# Table of formation energy, minimum optical phonon frequency and elastic constant C33 for crystals of space group P4/mmm

Calculated with PET-OMAD-S in UPET, the formation energy, minimum optical phonon frequency and elastic constant C33 of 12 crystals of space group P4/mmm are collected in the table below.

| crystal | formation energy (eV/atom) | min. optical phonon at Γ (cm⁻¹) | C33 (GPa) |
|---|---|---|---|
| NaLiSc2S4 | -1.659 | 81 | 224 |
| NaLiSc2Se4 | -1.457 | 53 | 182 |
| NaLiSc2Te4 | -1.050 | 36 | 139 |
| TaNbC2 | -0.661 | 132 | 603 |
| ZnSnSe2 | -0.356 | -53 | 121 |
| Ta2NbRu3 | -0.272 | 66 | 305 |
| CsN3 | -0.259 | 90 | 49 |
| TaNbRu2 | -0.258 | 112 | 325 |
| Ta3Si5 | -0.047 | 52 | 211 |
| TiTaW2 | 0.001 | 102 | 263 |
| Ta3Ge5 | 0.127 | -52 | 198 |
| CuMo | 0.217 | 154 | 281 |

With 603 GPa, TaNbC2 has the highest elastic constant C33 listed, while CsN3 has the lowest at 49 GPa. Where the elastic constant C33 is higher, the minimum optical phonon frequency tends to be higher too. Not every pair follows this. For Ta3Si5, the elastic constant C33 is higher than for CsN3 (211 GPa against 49 GPa), but the minimum optical phonon frequency is lower (52 cm⁻¹ against 90 cm⁻¹). The series NaLiSc2S4 224 GPa, NaLiSc2Se4 182 GPa, NaLiSc2Te4 139 GPa changes one element down a group, and each step lowers the elastic constant C33. For the phonon frequencies tabulated here, a negative sign marks an imaginary mode, and an imaginary mode shows that the structure is not stable in its present form.